Using VASP 6.6.1 with rev-vdW-DF2, the Fermi velocity and density of states near the Fermi level were calculated for 14 crystals of two elements, and the results are collected below. Prior to these calculations, all structures were relaxed using r2SCAN. The mean atomic mass requires no calculation beyond the formula and is given for reference.

| crystal | structure | mean Fermi velocity (×10⁵ m/s) | mean atomic mass (u) | DOS within 0.2 eV of the Fermi level (states/eV per atom) |
|---|---|---|---|---|
| InAg3 | P-3m1 | 11.034 | 109.61 | 0.30 |
| RhRu | C2/m | 4.107 | 101.99 | 1.16 |
| CsSb | P6_3/mmc | 0.846 | 127.34 | 4.57 |
| NbAl3 | I4/mmm | 2.913 | 43.46 | 0.16 |
| LuB2 | P6/mmm | 6.762 | 65.53 | 0.29 |
| NbAg3 | Cu3Au type | 1.838 | 104.13 | 2.15 |
| TaC | rock salt | 9.606 | 96.48 | 0.31 |
| VNi2 | Immm | 3.486 | 56.11 | 0.87 |
| TiPt3 | Cu3Au type | 2.494 | 158.28 | 0.45 |
| PdPt | P4/mmm | 3.221 | 150.75 | 1.91 |
| CuAg | P4/nmm | 10.887 | 85.71 | 0.28 |
| Ag3W | Cu3Au type | 1.811 | 126.86 | 2.12 |
| NbN | NiAs type | 4.401 | 53.46 | 0.20 |
| VCu3 | P4/mmm | 3.635 | 60.40 | 0.74 |

Crystals with a higher Fermi velocity tend to have a lower density of states near the Fermi level. TaC and NbAl3 run against this tendency. The Fermi velocity of TaC is higher (9.606 ×10⁵ m/s against 2.913 ×10⁵ m/s), yet its density of states near the Fermi level is higher (0.31 states/eV per atom against 0.16 states/eV per atom). Of all entries, the Fermi velocity is highest for InAg3, at 11.034 ×10⁵ m/s, and lowest for CsSb, at 0.846 ×10⁵ m/s.